We calculated the lattice parameter c, minimum direct gap, volume per atom and density of 6 crystals of space group P-4m2 with revPBE, using ABINIT 10.8.3, and the results are listed below.

| crystal | c (Å) | minimum direct gap (eV) | volume per atom (Å³) | density (g/cm³) |
|---|---|---|---|---|
| ZrHfSe4 | 6.80 | 0.436 | 24.5 | 6.60 |
| ZrHfS4 | 6.47 | 1.000 | 21.0 | 5.23 |
| HfTiS4 | 6.36 | 0.384 | 19.8 | 4.94 |
| HfGeO4 | 5.57 | 1.071 | 11.1 | 7.84 |
| HfTiO4 | 5.33 | 2.477 | 11.0 | 7.32 |
| ZrHfO4 | 5.31 | 4.356 | 11.6 | 7.94 |

The largest minimum direct gap in the table belongs to ZrHfO4 (4.356 eV). The smallest minimum direct gap belongs to HfTiS4 (0.384 eV). On the whole, a higher density goes with a larger minimum direct gap in this table. Expect some exceptions. Compare ZrHfSe4 with ZrHfS4: ZrHfSe4 has a higher density (6.60 g/cm³ versus 5.23 g/cm³), and still its minimum direct gap of 0.436 eV is smaller than the 1.000 eV of ZrHfS4. Averaged over the 3 crystals that contain oxygen, the minimum direct gap is 2.635 eV, compared with 0.607 eV for the rest.